We calculate the mean nearest-neighbour distance and density of 7 crystals of space group R3m. We use SevenNet-0 and run the calculations in SevenNet. The table below shows the results. The formula fixes the mean atomic mass. The calculations do not produce it.

| crystal | mean nearest-neighbour distance (Å) | mean atomic mass (u) | density (g/cm³) |
|---|---|---|---|
| Sc3AlInN5 | 2.2122 | 35 | 5.18 |
| Si5Ge3 | 2.3854 | 45 | 3.46 |
| CuSbS2 | 2.4191 | 62 | 4.46 |
| Co3Ni3Pd | 2.4743 | 66 | 9.26 |
| Ti2CoRuSb2 | 2.5859 | 83 | 7.50 |
| GaIn4Sb2P3 | 2.6065 | 87 | 4.95 |
| GeTe | 2.8405 | 100 | 5.85 |

At the top of the mean nearest-neighbour distance scale stands GeTe, with 2.8405 Å. At the bottom stands Sc3AlInN5, with 2.2122 Å. Sort the crystals by mean nearest-neighbour distance. They then stand in exactly the same order as when sorted by mean atomic mass.